For 8 crystals of space group P-62c, the density and volume per atom were calculated in VASP 6.6.1 at the PBEsol level and are listed in the table. Mean atomic masses come directly from the formulas, not from the calculations.

```
crystal    density (g/cm³)  volume per atom (Å³)  mean atomic mass (u)
TiTaWN3               11.9                  10.6                 75.78
TaW2N3                16.0                  10.2                 98.44
Zr6AlCoSb              6.9                  20.1                 83.89
TiTaNbN3               9.3                  10.9                 60.62
Ta2NbN3               12.2                  11.2                 82.80
W3P2N                 13.3                  13.0                104.58
Pd6Si2Ge              10.0                  14.1                 85.26
V2WP3                  7.8                  13.4                 63.11
```

The density mostly runs against the volume per atom. A crystal whose volume per atom is larger usually has a lower density. Compare W3P2N and TiTaWN3: the volume per atom of W3P2N is larger (13.0 Å³ against 10.6 Å³), while its density of 13.3 g/cm³ is higher than the 11.9 g/cm³ of TiTaWN3. W3P2N has the larger volume per atom but still the higher density. The reason is its mean atomic mass of 104.58 u, against 75.78 u for TiTaWN3. Density is mass over volume, and here the mass difference dominates. Across the table the volume per atom ranges from 10.2 Å³ for TaW2N3 to 20.1 Å³ for Zr6AlCoSb. Crystals that contain nitrogen (5 of them) average 11.2 Å³ in volume per atom, compared with 15.9 Å³ for the remaining entries.